Calculated with LDA in the unnamed code, the band gaps of 18 crystals that contain oxygen are collected in the table below. Of the quantities shown, the mean atomic mass is the one set by the formula alone.

| crystal | mean atomic mass (u) | band gap (eV) |
|---|---|---|
| In2O (P-3m1) | 82 | 0.0 |
| Sb2O3 (Fd-3m) | 58 | 2.8 |
| Hf2N2O (P2_1/m) | 80 | 1.0 |
| CaWO4 (I4_1/a) | 48 | 4.1 |
| PbO2 (rutile) | 80 | 0.0 |
| Na2MoO4 (spinel) | 29 | 4.5 |
| LiGaO2 (R-3m) | 27 | 4.3 |
| AlOCl (Pmmn) | 26 | 5.8 |
| AlPO4 (P2_1) | 20 | 5.5 |
| SnO2 (Pm) | 50 | 1.1 |
| SiO2 (P6_322) | 20 | 5.4 |
| SiO2 (Cmc2_1) | 20 | 5.7 |
| NbON (P2_1/c) | 41 | 1.6 |
| MgO (P-1) | 20 | 3.1 |
| Ni2SiO4 (spinel) | 30 | 0.5 |
| TeO2 (P4_12_12) | 53 | 2.9 |
| SrMoO4 (I4_1/a) | 41 | 3.7 |
| Cd2SnO4 (Pbam) | 58 | 0.6 |

Crystals with a higher mean atomic mass mostly have a smaller band gap. Compare Sb2O3 with Ni2SiO4: the mean atomic mass is 58 u against 30 u, while the band gap is 2.8 eV against 0.5 eV, so Sb2O3 has the larger band gap despite the higher mean atomic mass. The comparison of Na2MoO4 with MgO gives one more exception. Although Na2MoO4 has the higher mean atomic mass (29 u against 20 u), its band gap is larger than that of MgO (4.5 eV against 3.1 eV).